### Maximum zone-centre phonon frequency without LO shift, minimum optical phonon frequency and formation energy of crystals of three elements

We calculated the maximum zone-centre phonon frequency without LO shift, minimum optical phonon frequency and formation energy of 8 crystals of three elements with PBE, running the calculations in SIESTA. The table gathers the results. Note the difference in origin: the mean atomic mass follows from the formula, not from the calculations.

```
crystal	mean atomic mass (u)	max. phonon at Γ, no LO shift (cm⁻¹)	min. optical phonon at Γ (cm⁻¹)	formation energy (eV/atom)
AlBN2 (P3m1)	16	1015	308.29	-1.130
MgHfO3 (R32)	50	675	138.99	-3.260
CuAuO (Cmme)	92	647	55.31	-0.154
GaAlAs2 (P-4m2)	62	364	88.12	-0.437
BaAg2O2 (P-3m1)	77	331	51.74	-1.096
InAlSb2 (P3m1)	96	299	38.58	-0.136
TiSnSe4 (Imma)	80	275	23.68	-0.724
Cd2SbBr (R-3m)	107	116	25.73	-0.308
```

- Start by finding the ends of the range. AlBN2 has the highest minimum optical phonon frequency in the table, 308.29 cm⁻¹, and TiSnSe4 has the lowest minimum optical phonon frequency, 23.68 cm⁻¹.
- There is a tendency here, though not a strict law. A higher minimum optical phonon frequency generally goes with a higher maximum zone-centre phonon frequency without LO shift.
- Not every pair follows this rule. GaAlAs2 has a higher minimum optical phonon frequency than CuAuO (88.12 cm⁻¹ against 55.31 cm⁻¹), yet its maximum zone-centre phonon frequency without LO shift is lower: 364 cm⁻¹ against 647 cm⁻¹.
- A mean minimum optical phonon frequency of 145.00 cm⁻¹ for the 3 crystals that contain aluminium stands against 59.09 cm⁻¹ for all the others.